Calculated substitution energy, change in volume per atom, density of states near the Fermi level and distance to the site's neighbours for aluminium-doped crystals

For 9 aluminium-doped crystals, the substitution energy, change in volume per atom, density of states near the Fermi level and distance to the site's neighbours were calculated with LDA, using CP2K, and are collected in the following table.

<table>
<tr><th>crystal</th><th>crystal structure</th><th>defect</th><th>substitution energy (eV)</th><th>change in volume (%)</th><th>DOS within 0.4 eV of the Fermi level (states/eV per atom)</th><th>mean distance to neighbours (Å)</th></tr>
<tr><td>Si3Ge4Sn</td><td>P3m1</td><td>Al-doped, cell of 32 atoms</td><td>-0.286</td><td>-1.283</td><td>0.1</td><td>2.404</td></tr>
<tr><td>PbO2</td><td>Pnma</td><td>Al-doped, cell of 24 atoms</td><td>-2.868</td><td>-2.393</td><td>0.5</td><td>2.072</td></tr>
<tr><td>Si5Sn</td><td>P-3m1</td><td>Al-doped, cell of 36 atoms</td><td>0.378</td><td>0.318</td><td>0.1</td><td>2.494</td></tr>
<tr><td>SiGe3Sn2</td><td>P3m1</td><td>Al-doped, cell of 24 atoms</td><td>-0.008</td><td>-1.616</td><td>0.1</td><td>2.431</td></tr>
<tr><td>CdSnSe2</td><td>P4/mmm</td><td>Al-doped, cell of 32 atoms</td><td>-0.201</td><td>-0.323</td><td>0.2</td><td>2.666</td></tr>
<tr><td>Si2Ge3Sn</td><td>P3m1</td><td>Al-doped, cell of 24 atoms</td><td>-0.001</td><td>0.669</td><td>0.1</td><td>2.433</td></tr>
<tr><td>NiSi2</td><td>I4/mmm</td><td>Al-doped, −0.75% biaxial strain in the (001) plane, cell of 24 atoms</td><td>3.015</td><td>3.326</td><td>0.3</td><td>2.439</td></tr>
<tr><td>Si2Ge3Sn5</td><td>R3m</td><td>Al-doped, cell of 30 atoms</td><td>0.065</td><td>-1.278</td><td>0.1</td><td>2.582</td></tr>
<tr><td>Sb</td><td>R-3m</td><td>Al-doped, cell of 32 atoms</td><td>0.310</td><td>-1.168</td><td>0.3</td><td>2.970</td></tr>
</table>

The substitution energy is highest for Al-doped NiSi2 (3.015 eV) and lowest for Al-doped PbO2 (-2.868 eV). A tendency can be seen for the change in volume per atom to be larger where the substitution energy is higher. An exception is seen with Al-doped Si2Ge3Sn5 and Al-doped CdSnSe2: Al-doped Si2Ge3Sn5 has the higher substitution energy (0.065 eV against -0.201 eV), yet its change in volume per atom (-1.278 %) is smaller than that of Al-doped CdSnSe2 (-0.323 %). For the 6 crystals that contain silicon, the mean substitution energy is 0.527 eV. For the remaining ones, it is -0.920 eV. All defects are neutral, and the energies given are for atoms exchanged with the pure elements.